Results for crystals of space group Pmm2: density and density of states near the Fermi level

Calculations with PBEsol, carried out in GPAW, provide the density and density of states near the Fermi level of the 12 crystals of space group Pmm2 listed below. It should be kept in mind that the mean atomic mass follows from the composition and was not calculated.

| crystal | density (g/cm³) | DOS within 0.2 eV of the Fermi level (states/eV per atom) | mean atomic mass (u) |
|---|---|---|---|
| Cu3Ag3GeSn | 9.476 | 0.3 | 88.20 |
| Ta3Nb3Ga2 | 11.824 | 1.3 | 120.13 |
| TiWSi2 | 8.307 | 0.4 | 71.97 |
| CoRhRu2 | 11.889 | 1.2 | 91.00 |
| Ti2Nb2Si3Ge | 5.992 | 0.5 | 54.80 |
| Li2ScTa | 5.339 | 0.8 | 59.95 |
| V2GeSnH2 | 7.195 | 0.5 | 49.21 |
| Nb3Al2Mo3 | 8.111 | 0.9 | 77.57 |
| Nb3AlAgMo3 | 9.029 | 1.1 | 87.68 |
| ZrNb3N4 | 8.284 | 0.4 | 53.25 |
| Zn3Pt3Sb2 | 12.598 | 0.4 | 128.11 |
| Au6GeSn | 15.813 | 0.3 | 171.64 |

The highest density in the table belongs to Au6GeSn (15.813 g/cm³). The lowest belongs to Li2ScTa (5.339 g/cm³). The data indicate that mean atomic mass and density tend to increase together. A higher mean atomic mass is mostly accompanied by a higher density. The tendency is not followed by Li2ScTa and V2GeSnH2. Here Li2ScTa has the higher mean atomic mass, 59.95 u compared with 49.21 u, while its density of 5.339 g/cm³ is lower than the value of 7.195 g/cm³ for V2GeSnH2. The atoms of Li2ScTa take up more room than those of V2GeSnH2, at 18.64 Å³ per atom compared with 11.36 Å³. This is why Li2ScTa is the less dense of the two even though its atoms are heavier.